Listed are 9 crystals that contain bromine with their maximum zone-centre phonon frequency without LO shift, band gap, minimum optical phonon frequency and electronic permittivity, all calculated with PBE+D3(BJ) as implemented in VASP.

| crystal | max. phonon at Γ, no LO shift (cm⁻¹) | band gap (eV) | min. optical phonon at Γ (cm⁻¹) | electronic relative permittivity |
|---|---|---|---|---|
| MgB2Br8 (P-3m1) | 632.2 | 2.1 | -53.04 | 3.6 |
| GaSBr (Pmmn) | 335.2 | 1.4 | 13.33 | 6.4 |
| Ca2I3Br (P3m1) | 230.9 | 3.6 | 20.09 | 3.7 |
| AgSbBr4 (P2/m) | 185.2 | 1.4 | 32.69 | 5.6 |
| CdSnBr6 (R3) | 206.8 | 1.8 | 43.36 | 4.3 |
| InBrO (Pmmn) | 599.1 | 2.1 | 49.51 | 4.2 |
| Mg2Br3Cl (P2/m) | 321.6 | 4.6 | 50.53 | 3.3 |
| LiCuBr2 (P-4m2) | 341.2 | 1.8 | 75.87 | 4.1 |
| SrHBr (P4/nmm) | 917.1 | 3.7 | 87.24 | 4.0 |

Crystals with a higher electronic permittivity mostly have a smaller band gap, though not without exception. SrHBr and MgB2Br8 go against this tendency: SrHBr has the higher electronic permittivity (4.0 against 3.6), yet its band gap is larger (3.7 eV against 2.1 eV). PBE+D3(BJ) usually gives band gaps below the measured values. The table reports imaginary phonon frequencies as negative numbers. Any negative entry marks the structure as unstable in its current form.